## Results for oxygen interstitials: maximum shift of a host atom, gap between filled and empty levels and defect formation energy

For 11 oxygen interstitials, the maximum shift of a host atom, gap between filled and empty levels and defect formation energy were calculated with r2SCAN using the unnamed plane-wave code. The results are given in the table below.

\begin{tabular}{lrrrrr}
\hline
crystal & crystal structure & defect & max. shift of a host atom (Å) & gap between filled and empty levels (eV) & defect formation energy (eV) \\
\hline
Al5GaP6 & Cm & O interstitial, cell of 49 atoms & 0.5 & 2.0 & -1.9 \\
CsAgC2 & P4\_2/mmc & O interstitial, cell of 33 atoms & 1.0 & 2.4 & -1.7 \\
Sr3GeO5 & P-43m & O interstitial, cell of 37 atoms & 0.1 & 3.0 & -0.2 \\
InCuSe2 & P-4m2 & O interstitial, cell of 33 atoms & 0.5 & 0.1 & 0.0 \\
MgZn3Cd2O6 & Cm & O interstitial, cell of 37 atoms & 0.8 & 1.1 & 0.8 \\
CdO & P4\_2/mnm & O interstitial, cell of 33 atoms & 0.9 & 0.4 & 0.9 \\
Sr3TaAl3Si2O14 & P321 & O interstitial, cell of 47 atoms & 0.5 & 4.9 & 1.4 \\
LiNbO3 & R3c & O interstitial, cell of 41 atoms & 0.7 & 3.3 & 1.8 \\
NaCoO2 & R-3m & O interstitial, cell of 29 atoms & 0.5 & 1.8 & 2.2 \\
NbAlO4 & Pbcn & O interstitial, cell of 49 atoms & 0.6 & 3.0 & 2.7 \\
Al2O3 & R-3c & O interstitial, cell of 41 atoms & 0.7 & 5.8 & 9.5 \\
\hline
\end{tabular}

The gap between filled and empty levels and the maximum shift of a host atom did not show any consistent trend with respect to each other in this set. With 1.0 Å, the O interstitial in CsAgC2 showed the largest maximum shift of a host atom of all entries. At the other end, the maximum shift of a host atom of the O interstitial in Sr3GeO5 was 0.1 Å. Defect energies were calculated for neutral defects, with atoms exchanged with the pure elements.